## Density of states near the Fermi level, maximum atomic spin moment and degree of spin polarisation near the Fermi level of crystals that contain boron

For 11 crystals that contain boron I calculated density of states near the Fermi level, maximum atomic spin moment and degree of spin polarisation near the Fermi level with LDA. The runs were done in VASP, and the results are in the table. Structures were not relaxed at this level but taken from a PBEsol relaxation. Mean atomic mass is fixed by composition and is listed for reference, not as a result.

| crystal | DOS within 0.2 eV of the Fermi level (states/eV per atom) | max. spin moment of an atom (μB) | mean atomic mass (u) | degree of spin polarisation (%) |
|---|---|---|---|---|
| MnFeB8 (P2/m) | 0.213 | 0.48 | 19.73 | 6.0 |
| MnWB8 (P2/m) | 0.202 | 0.52 | 32.53 | 22.2 |
| MnMoB8 (P2/m) | 0.210 | 0.52 | 23.74 | 23.1 |
| FeNiB (Fmmm) | 1.018 | 1.06 | 41.78 | 25.6 |
| MnB (Pnma) | 0.796 | 1.62 | 32.87 | 28.8 |
| MnB (Cmcm) | 0.843 | 1.48 | 32.87 | 29.9 |
| FeBO3 (R-3c) | 0.924 | 3.31 | 22.93 | 49.5 |
| ScFeBC (P4mm) | 0.673 | 1.35 | 30.91 | 49.6 |
| LuFeBC (P4mm) | 0.688 | 1.30 | 63.41 | 51.9 |
| Fe2MoB4 (Immm) | 0.585 | 0.64 | 35.84 | 54.0 |
| FeB (Cmcm) | 0.861 | 1.10 | 33.33 | 58.5 |

Density of states near the Fermi level tends to follow maximum atomic spin moment: the entries with a larger maximum atomic spin moment mostly show a higher density of states near the Fermi level. MnB (Pnma) goes against this: its maximum atomic spin moment is larger than that of FeNiB (1.62 μB against 1.06 μB), yet its density of states near the Fermi level is lower (0.796 states/eV per atom against 1.018 states/eV per atom). The maximum atomic spin moment of FeBO3 is the largest in the set (3.31 μB), and that of MnFeB8 is the smallest (0.48 μB).